### Calculated product of resistivity and mean free path, density of states near the Fermi level and lattice parameter a for crystals of space group F-43m

Below are 6 crystals of space group F-43m. For each one, the table gives product of resistivity and mean free path, density of states near the Fermi level and lattice parameter a. The values come from PBEsol calculations in GPAW 26.7.0.

| crystal | resistivity × mean free path (×10⁻¹⁶ Ω m²) | DOS within 0.2 eV of the Fermi level (states/eV per atom) | a (Å) |
|---|---|---|---|
| TiTaIrMo | 18.8 | 0.302 | 6.27 |
| Li2AgSn | 12.0 | 0.260 | 6.49 |
| Li2PtSb | 11.6 | 0.300 | 6.29 |
| Li2InAu | 9.7 | 0.301 | 6.44 |
| Li2AlRh | 9.6 | 0.333 | 5.97 |
| TaNbW2 | 6.4 | 0.661 | 6.41 |

Compare density of states near the Fermi level and product of resistivity and mean free path. In most cases, the crystal with the higher density of states near the Fermi level has the smaller product of resistivity and mean free path. The tendency does not hold for TiTaIrMo and Li2PtSb. The density of states near the Fermi level is 0.302 states/eV per atom for TiTaIrMo and 0.300 states/eV per atom for Li2PtSb. The product of resistivity and mean free path is 18.8 ×10⁻¹⁶ Ω m² for TiTaIrMo and 11.6 ×10⁻¹⁶ Ω m² for Li2PtSb, so larger for TiTaIrMo.